For 10 crystals that contain nickel, densities of states near the Fermi level were calculated with PBE, using CP2K 2026.2. The table gives the results. These calculations used structures already relaxed with PBEsol. The mean atomic mass is not a calculated result. It follows from the formula.

\begin{tabular}{lrrr}
\hline
crystal & structure & mean atomic mass (u) & DOS within 0.2 eV of the Fermi level (states/eV per atom) \\
\hline
Ta6ZnNi & Pm-3 & 151.2 & 1.38 \\
Nb6ZnNi & Pm-3 & 85.2 & 1.36 \\
TaNiSi & half-Heusler & 89.2 & 0.70 \\
Ni3Au3Sn2 & R-3m & 125.6 & 0.47 \\
LaNi2As2 & P4/nmm & 81.2 & 0.41 \\
Al2NiCu & Imm2 & 44.1 & 0.38 \\
NiRuSi4 & P4/mmm & 45.4 & 0.35 \\
Ni3PdGe4 & Pm & 71.6 & 0.32 \\
CoNiMoSi6 & Imm2 & 42.5 & 0.28 \\
CdNi3O4 & Pm-3m & 44.1 & 0.22 \\
\hline
\end{tabular}

The density of states near the Fermi level ranges from 0.22 states/eV per atom for CdNi3O4 to 1.38 states/eV per atom for Ta6ZnNi. The table shows a tendency: a higher mean atomic mass goes mostly with a higher density of states near the Fermi level. Ni3Au3Sn2 and Nb6ZnNi go against this. Ni3Au3Sn2 has the higher mean atomic mass (125.6 u against 85.2 u), yet its density of states near the Fermi level is lower: 0.47 states/eV per atom against 1.36 states/eV per atom.